### Calculated band gaps of crystals that contain zinc

We calculated the band gaps of 6 crystals that contain zinc with N12-SX, using VASP 6.6.1, and collected the results in the table below. Relaxation of the structures was done separately, with HSE06. The mean atomic mass is set by the formula alone, not by the calculations.

| crystal | band gap (eV) | mean atomic mass (u) |
|---|---|---|
| ZnGaAgSe3 (Cm) | 1.06 | 79.98 |
| LaZnPO (P4/nmm) | 1.46 | 62.82 |
| Zn2GaAgS4 (Aem2) | 1.98 | 54.57 |
| Zn2GaAgS4 (I-4) | 2.52 | 54.57 |
| Zn2GaAgS4 (I-42m) | 2.77 | 54.57 |
| Zn2GaAgS4 (Ama2) | 1.59 | 54.57 |

Crystals with a larger band gap tend to have a lower mean atomic mass. The band gap is largest for Zn2GaAgS4 (I-42m) (2.77 eV) and smallest for ZnGaAgSe3 (1.06 eV).